### Comparing ionisation energy and minimum direct gap across films that contain magnesium

Here we have calculated the ionisation energy and minimum direct gap for 11 films that contain magnesium, using HISS as the method and the unnamed code as the program, and collected the results in a table. The geometry of each crystal was taken from a previous relaxation, which used HSE06 as its method.

```
crystal,crystal structure,film,ionisation energy (eV),minimum direct gap (eV)
La2MgHfO6(11-20),R-3,8.6 Å,7.173,5.7
MgTiO3(11-20),R3c,7.6 Å,8.698,5.6
Mg2V2O7(110),C2/m,15.1 Å,9.244,5.2
Mg2CdSeS2(010),Cmc2_1,10.7 Å,7.139,3.8
MgNiO3(0001),R-3,13.5 Å,8.855,3.4
MgHgTe2(110),I-42d,9.1 Å,6.114,2.5
SrMg2As2(10-11),P-3m1,10.1 Å,4.359,2.5
MgZn2P2(11-20),P-3m1,3.9 Å,5.634,2.5
Mg2CdHgTe4(11-20),P3m1,11.4 Å,6.034,2.4
Mg2ZnCdSe4(100),I-42m,8.9 Å,6.833,1.5
Sr2MgSb2(100),Cmc2_1,9.5 Å,4.052,1.2
```

If we sort the table by minimum direct gap, La2MgHfO6(11-20) comes out on top with 5.7 eV, and Sr2MgSb2(100) sits at the bottom with 1.2 eV. As a rule of thumb for this table, a larger minimum direct gap mostly comes with a higher ionisation energy, even if not every pair of crystals follows it. The comparison of SrMg2As2(10-11) with Mg2ZnCdSe4(100) goes against the trend. Although SrMg2As2(10-11) has the larger minimum direct gap of the two, 2.5 eV rather than 1.5 eV, its ionisation energy is lower: 4.359 eV against 6.833 eV. A second exception comes from La2MgHfO6(11-20) and Mg2V2O7(110). Of the two, La2MgHfO6(11-20) has the larger minimum direct gap, 5.7 eV against 5.2 eV, yet its ionisation energy of 7.173 eV is lower than the 9.244 eV of Mg2V2O7(110).